This table lists the Fermi velocity and net spin moment per atom of 10 crystals that contain platinum. We calculate all values with PBEsol in VASP.

<table>
<tr><th>crystal</th><th>mean Fermi velocity (×10⁵ m/s)</th><th>net moment per atom (μB)</th></tr>
<tr><td>NiPt2Rh (P3m1)</td><td>2.894</td><td>0.5</td></tr>
<tr><td>Ni3Pt (Pmmm)</td><td>2.296</td><td>0.6</td></tr>
<tr><td>Ni3Pt (R-3m)</td><td>2.667</td><td>0.6</td></tr>
<tr><td>CoPt (WC type)</td><td>3.714</td><td>1.1</td></tr>
<tr><td>FeNi2Pt (Cmmm)</td><td>2.725</td><td>1.1</td></tr>
<tr><td>FePt2 (I4/mmm)</td><td>5.028</td><td>1.2</td></tr>
<tr><td>FeNiPt (P3m1)</td><td>3.979</td><td>1.2</td></tr>
<tr><td>Fe2PdPt (C2/m)</td><td>3.578</td><td>1.6</td></tr>
<tr><td>Mn2CuPt (F-43m)</td><td>2.373</td><td>1.8</td></tr>
<tr><td>Fe2Pt (CdI2 type)</td><td>2.790</td><td>1.9</td></tr>
</table>

- NiPt2Rh shows the smallest net spin moment per atom (0.5 μB), while Fe2Pt shows the largest (1.9 μB).
- In these data, the net spin moment per atom does not follow the Fermi velocity in any clear way.
- The 5 crystals that contain nickel have a mean net spin moment per atom of 0.8 μB. The others average 1.5 μB.